**Computed change in volume per atom, distance to the site's neighbours and density of states near the Fermi level of aluminium-doped crystals**

The table lists 18 aluminium-doped crystals with their change in volume per atom, distance to the site's neighbours and density of states near the Fermi level. All values were calculated with PBEsol in the unnamed plane-wave code.

| crystal | crystal structure | defect | change in volume (%) | mean distance to neighbours (Å) | DOS within 0.4 eV of the Fermi level (states/eV per atom) |
|---|---|---|---|---|---|
| ThRh2Si2 | I4/mmm | Al-doped, cell of 25 atoms | 0.82 | 2.47 | 0.532 |
| Zn3Pt3Ge2 | Pm | Al-doped, cell of 32 atoms | 0.27 | 2.58 | 0.326 |
| Ru | hcp | Al-doped, cell of 36 atoms | 0.19 | 2.69 | 0.826 |
| Ti4Co7Ge6 | Im-3m | Al-doped, cell of 34 atoms | 0.04 | 2.41 | 0.707 |
| HfNi2Si2 | I4/mmm | Al-doped, cell of 25 atoms | 1.32 | 2.40 | 0.438 |
| SiSn | Ama2 | Al-doped, cell of 32 atoms | -0.10 | 2.53 | 0.400 |
| W2Mo3Si3 | Ibam | Al-doped, cell of 32 atoms | 0.53 | 2.58 | 0.577 |
| MoSi2 | I4/mmm | Al-doped, cell of 27 atoms | 0.61 | 2.63 | 0.205 |
| Ba5Ga5Sn | P-6m2 | Al-doped, cell of 44 atoms | -0.02 | 3.46 | 0.486 |
| WMoSi4C6 | P3m1 | Al-doped, cell of 48 atoms | 0.70 | 2.00 | 0.302 |
| SiGeSn | P3m1 | Al-doped, cell of 24 atoms | -1.99 | 2.45 | 0.149 |
| Cr3Si | Pm-3n | Al-doped, cell of 32 atoms | 0.64 | 2.53 | 0.672 |
| WB2 | P6_3/mmc | Al-doped, cell of 48 atoms | 2.55 | 1.91 | 0.276 |
| MnZnNi6 | P4/mmm | Al-doped, cell of 32 atoms | 0.03 | 2.48 | 1.147 |
| TiWO4 | Imm2 | Al-doped, cell of 24 atoms | 8.45 | 1.85 | 0.578 |
| InNi | CsCl type | Al-doped, cell of 32 atoms | -1.17 | 2.56 | 0.474 |
| Ge7Pb | P3m1 | Al-doped, cell of 32 atoms | -0.04 | 2.47 | 0.124 |
| Ti2GaN | P6_3/mmc | Al-doped, cell of 32 atoms | 0.21 | 2.88 | 0.427 |

At the top of the range lies Al-doped MnZnNi6, with a density of states near the Fermi level of 1.147 states/eV per atom. At the bottom lies Al-doped Ge7Pb, with 0.124 states/eV per atom. No clear connection between the density of states near the Fermi level and the distance to the site's neighbours can be seen here. The mean density of states near the Fermi level is 0.686 states/eV per atom among the 3 crystals that contain nickel. It is 0.439 states/eV per atom among all other entries.